This section reports calculated values of the maximum gap near the Fermi level and maximum atomic spin moment for 14 point defects in crystals that contain arsenic. All calculations were carried out in VASP 6.6.1 at the HSEsol level. All calculations used structures that had previously been relaxed with PBEsol.

```
crystal        crystal structure                                                             defect  max. gap near the Fermi level (eV)  max. spin moment of an atom (μB)
InAs                    wurtzite  O-doped, −2% biaxial strain in the (0001) plane, cell of 36 atoms                               0.278                             0.041
Al3Tl3SbAs2P3               P31m                Tl vacancy (next to 3 P and 1 Sb), cell of 35 atoms                               0.313                             0.319
GaInAs2                      R3m        Ga-on-As antisite (next to 1 Ga and 3 In), cell of 28 atoms                               0.422                             0.000
In6AsP5                     C222                                                             10% Ge                               0.506                             0.189
TiAsCl                         –                                Cl vacancy, sheet, cell of 35 atoms                               0.694                             0.077
In2AsP                      P3m1          P-on-In antisite (next to 1 As and 3 P), cell of 36 atoms                               0.727                             0.000
CsY2AsC                     P4mm                                          P-doped, cell of 30 atoms                               0.792                             0.099
Al2SbAs                    P-4m2                                                              5% Hg                               0.797                             0.109
K4ZnAs2                     R-3m                                  Li interstitial, cell of 29 atoms                               0.855                             0.014
MoAsBr                         –                                  Se-doped, sheet, cell of 36 atoms                               0.856                             0.144
SrCaAsI                     Pmm2                    12.5% Ag, +1% biaxial strain in the (001) plane                               0.958                             0.131
KNaMg2As2                   P4mm                                        K vacancy, cell of 23 atoms                               1.476                             0.115
Al2AsP                      P3m1                Al vacancy (next to 1 As and 3 P), cell of 35 atoms                               1.696                             0.248
AlAs                    wurtzite                                   H interstitial, cell of 37 atoms                               2.034                             0.065
```

Knowledge of the maximum gap near the Fermi level of a crystal in this table gives little indication of its maximum atomic spin moment. Separating out the 4 crystals that contain phosphorus gives a mean maximum atomic spin moment of 0.189 μB for this subset and 0.080 μB for the others. A similar maximum gap near the Fermi level does not imply a similar maximum atomic spin moment. For the Li interstitial in K4ZnAs2 and Se-doped MoAsBr, the maximum gap near the Fermi level is 0.855 eV and 0.856 eV, respectively, while the maximum atomic spin moment is 0.014 μB and 0.144 μB.